### Mean nearest-neighbour distance, density of states near the Fermi level and work function of films that contain oxygen

For 11 films that contain oxygen, the mean nearest-neighbour distance, density of states near the Fermi level and work function were calculated with r2SCAN in the unnamed code and are given in the table.

```
crystal            crystal structure                     film  mean nearest-neighbour distance (Å)  DOS within 0.2 eV of the Fermi level (states/eV per atom)  work function (eV)
CuO(101)                    P4_2/mmc                    5.1 Å                               1.8354                                                       0.57               5.573
CoPdO2(10-10)                   R-3m                    5.8 Å                               1.8584                                                       0.52               5.115
RuO2(110)                       Pa-3                    6.8 Å                               1.8888                                                       0.57               4.953
WO2(110)                           –   10 Å, O at the surface                               1.9400                                                       0.35               4.912
TiWO4(010)                      Cmmm                   13.7 Å                               1.9419                                                       0.66               4.693
Mo2O3(10-11)                       –   10 Å, O at the surface                               1.9909                                                       0.32               3.961
Ti6NO(10-10)                   P-31c                    8.9 Å                               2.0409                                                       0.72               3.175
Zr3O2(10-11)                    R-3c                   11.5 Å                               2.1995                                                       0.49               2.917
LiTiO2(11-20)                   R-3m                    5.8 Å                               1.9287                                                       0.39               2.748
Ba6Sr4Pd5O15(100)                  –  10 Å, Sr at the surface                               2.1967                                                       0.28               2.744
LaInO(100)                    P4/nmm                   10.1 Å                               2.5167                                                       0.21               2.235
```

A larger mean nearest-neighbour distance mostly goes with a smaller work function in this table. The tendency does not hold for Mo2O3(10-11) and LiTiO2(11-20). Although Mo2O3(10-11) has a larger mean nearest-neighbour distance, 1.9909 Å against 1.9287 Å, its work function of 3.961 eV is larger than the 2.748 eV of LiTiO2(11-20). With a mean nearest-neighbour distance of 1.9419 Å, TiWO4(010) is close to LiTiO2(11-20) at 1.9287 Å. The work function of TiWO4(010), 4.693 eV, differs clearly from the 2.748 eV of LiTiO2(11-20).